Shown below are 9 point defects in crystals that contain tantalum with their maximum gap near the Fermi level and maximum atomic spin moment. All values were calculated with LAK using VASP. The geometries come from an earlier relaxation with r2SCAN.

| crystal | crystal structure | defect | max. gap near the Fermi level (eV) | max. spin moment of an atom (μB) |
|---|---|---|---|---|
| LiTaO3 | R3c | Ba-doped, cell of 40 atoms | 2.6 | 0.6 |
| KTaO3 | cubic perovskite | Ta vacancy, cell of 39 atoms | 2.0 | 0.6 |
| TaNb3Al4O16 | Immm | Al vacancy (site 2 of 2), cell of 23 atoms | 1.9 | 0.5 |
| LaTaO4 | Cmc2_1 | Ba-doped, cell of 24 atoms | 3.6 | 0.4 |
| Ba5Ta4O15 | P-3m1 | H-doped, cell of 24 atoms | 3.3 | 0.4 |
| LaTaSi2O8 | I-4m2 | La vacancy, cell of 47 atoms | 3.6 | 0.3 |
| LuScTa2O8 | P2 | Ta vacancy (site 1 of 2), cell of 23 atoms | 3.1 | 0.2 |
| Li2TaNbO6 | R3 | Hf-doped, cell of 40 atoms | 4.0 | 0.2 |
| Li3TaO4 | I-43m | Li vacancy, cell of 31 atoms | 4.9 | 0.1 |

Among these crystals, the maximum gap near the Fermi level is largest for the Li vacancy in Li3TaO4 and smallest for the Al vacancy in TaNb3Al4O16, at 4.9 eV and 1.9 eV respectively. As a rule, a larger maximum gap near the Fermi level goes with a smaller maximum atomic spin moment, though the pattern is not strict.

Ba-doped LaTaO4 and the Ta vacancy in LuScTa2O8 go against this tendency. The maximum gap near the Fermi level of Ba-doped LaTaO4 is larger (3.6 eV against 3.1 eV), while its maximum atomic spin moment is larger: 0.4 μB against 0.2 μB. Grouping the table shows a mean maximum gap near the Fermi level of 3.8 eV among the 3 crystals that contain lithium and of 2.9 eV among the remainder.